## Table of minimum direct gap and surface energy: films with (001) faces

For 8 films with (001) faces, the table shows minimum direct gap and surface energy. These are results of PBE calculations run in FLEUR.

| crystal | crystal structure | film | minimum direct gap (eV) | surface energy (J/m²) |
|---|---|---|---|---|
| PbSe(001) | rock salt | 18.6 Å | 0.888 | 0.17 |
| PbTe(001) | rock salt | 9.8 Å | 0.890 | 0.19 |
| PbS(001) | rock salt | 18.0 Å | 1.160 | 0.16 |
| TlBr(001) | rock salt | 16.9 Å | 2.467 | 0.06 |
| AgCl(001) | rock salt | 8.4 Å | 2.511 | 0.13 |
| MgO(001) | rock salt | 6.4 Å | 3.492 | 0.88 |
| RbF(001) | rock salt | 11.5 Å | 5.054 | 0.15 |
| KF(001) | rock salt | 10.8 Å | 5.368 | 0.18 |

At the top of the range in minimum direct gap stands KF(001), with 5.368 eV. At the bottom stands PbSe(001), with 0.888 eV. The minimum direct gap and the surface energy appear unrelated across this table. Among the crystals, the 3 that contain lead average 0.979 eV in minimum direct gap. The others average 3.778 eV.